How point defects in crystals that contain arsenic compare in distance to the site's neighbours and change in volume per atom

The table below lists the distance to the site's neighbours and change in volume per atom of 8 point defects in crystals that contain arsenic, all calculated with PBEsol in the unnamed code.

```
crystal,crystal structure,defect,mean distance to neighbours (Å),change in volume (%)
Zn2Ge2As3P,C2,"Bi-doped, cell of 32 atoms",2.73,2.77
Al8SbAs7,C2,3.57% Sn,2.63,0.83
In7Sb3As4,C2,"Sn-doped, cell of 28 atoms",2.78,0.03
CdAs2,I4_122,"Sc-doped, cell of 24 atoms",2.69,-0.18
Cd2As3I,C2/c,"S-doped, cell of 36 atoms",2.54,-2.31
Al4Ga2Sb5As,P3m1,"Mg-doped, cell of 48 atoms",2.73,0.43
SnAs,rock salt,12.5% Sb,2.94,2.65
ZrRuAs,P-62m,"Hf-doped, cell of 27 atoms",3.03,-0.19
```

In this table, distance to the site's neighbours and change in volume per atom show no clear relation. No other crystal in the table reaches the distance to the site's neighbours of Hf-doped ZrRuAs, 3.03 Å, and none falls below that of S-doped Cd2As3I, 2.54 Å.